Results table: mean nearest-neighbour distance and ionisation energy of films that contain cadmium

Calculated with PBEsol in GPAW, the mean nearest-neighbour distance and ionisation energy of 6 films that contain cadmium are collected in the table below.

| crystal | crystal structure | film | mean nearest-neighbour distance (Å) | ionisation energy (eV) |
|---|---|---|---|---|
| MgCd2S3(100) | Pmn2_1 | 6.1 Å | 2.4310 | 6.0 |
| CdHgS2(11-20) | R3m | 6.2 Å | 2.4747 | 5.7 |
| MnCdTeSe(11-20) | R3m | 6.5 Å | 2.5561 | 4.6 |
| CdSe(110) | rock salt | 4.0 Å | 2.5846 | 5.2 |
| CaCdAsBr(11-20) | P-6m2 | 9.6 Å | 2.6865 | 4.5 |
| CdSnTeSe(11-20) | R3m | 6.4 Å | 2.7162 | 4.9 |

Where ionisation energy is higher, mean nearest-neighbour distance is usually smaller. One exception: CdSe(110) has the higher ionisation energy (5.2 eV against 4.6 eV for MnCdTeSe(11-20)), yet its mean nearest-neighbour distance (2.5846 Å) is larger than that of MnCdTeSe(11-20) (2.5561 Å).